**A table of formation energy, shear modulus, bulk modulus and volume per atom for crystals of three elements**

The table below lists the formation energy, shear modulus, bulk modulus and volume per atom of 10 crystals of three elements, all calculated with MACE-MPA-0 in MACE.

```
crystal	formation energy (eV/atom)	shear modulus (GPa)	bulk modulus (GPa)	volume per atom (Å³)
InCuAg2 (P3m1)	0.11	19.2	73.58	18.27
CoAuSn8 (C222)	-0.07	17.5	56.01	24.25
Ga2Ni3Sb2 (C2/m)	-0.23	28.8	72.56	17.24
Pd4Te5S3 (R3)	-0.25	11.4	54.67	22.24
Li2Mg3Au (P-3m1)	-0.32	24.7	41.71	18.18
FeCoB2 (P2_1/m)	-0.37	149.9	267.36	7.76
CoReSi2 (P2_1)	-0.40	120.1	234.29	12.41
ZrTi2Si2 (I4/mmm)	-0.68	42.5	133.84	16.56
MgRh2O4 (spinel)	-1.40	35.3	154.96	11.60
SiPbO3 (cubic perovskite)	-1.88	69.8	147.64	10.72
```

If we order the crystals by bulk modulus, the shear modulus mostly increases along the list, so a higher bulk modulus tends to come with a higher shear modulus. One exception is CoAuSn8 compared with Li2Mg3Au. Its bulk modulus of 56.01 GPa exceeds the 41.71 GPa of Li2Mg3Au, while its shear modulus of 17.5 GPa is lower than the 24.7 GPa of Li2Mg3Au. Among the crystals, 3 contain cobalt. Their mean bulk modulus is 185.89 GPa, against 96.99 GPa for the others.